The table below lists the layer spacing, density of states near the Fermi level, mean nearest-neighbour distance and energy above the bulk of 13 sheets that contain tantalum, all calculated with PBE+D3(BJ) in GPAW 26.7.0.

```
crystal,form,layer spacing (Å),DOS within 0.2 eV of the Fermi level (states/eV per atom),mean nearest-neighbour distance (Å),energy above the bulk (J/m²)
TaNb2Se6,2 layers,6.13,0.51,2.56,0.65
TaNbO4,2 layers,4.93,0.52,2.02,0.48
TaSnS4,3 layers,5.66,0.40,2.49,0.45
LiTa2S4,2 layers,12.16,0.37,2.47,0.63
HfTaSe4,3 layers,6.09,0.38,2.62,0.56
Ta2PdS6,2 layers,5.74,0.15,2.41,0.54
TaTeSe,3 layers,6.54,0.87,2.66,0.65
Ta2PdSe2S4,2 layers,5.84,0.15,2.44,0.54
Ta2PdSe3S3,2 layers,5.94,0.15,2.46,0.55
TaAsBr,3 layers,6.32,0.99,2.61,0.65
TaAsCl,3 layers,6.96,0.50,2.59,0.55
TaVTe4,2 layers,6.56,0.53,2.72,0.62
TaTe2,5 layers,6.60,0.79,2.78,0.71
```

Next, compare energy above the bulk and mean nearest-neighbour distance. In this table, a higher energy above the bulk usually goes along with a larger mean nearest-neighbour distance. Looking closely, TaNb2Se6 and HfTaSe4 do not fit the pattern. The energy above the bulk is 0.65 J/m² for TaNb2Se6 and 0.56 J/m² for HfTaSe4, while the mean nearest-neighbour distance is 2.56 Å for TaNb2Se6 and 2.62 Å for HfTaSe4, so the mean nearest-neighbour distance of TaNb2Se6 is smaller. Likewise, comparing LiTa2S4 and TaAsCl shows that the tendency does not always hold. The energy above the bulk is higher for LiTa2S4 (0.63 J/m²) than for TaAsCl (0.55 J/m²), but the mean nearest-neighbour distance is smaller for LiTa2S4 (2.47 Å) than for TaAsCl (2.59 Å). Among these crystals, TaTe2 has the highest energy above the bulk (0.71 J/m²). The lowest value, 0.45 J/m², is found for TaSnS4.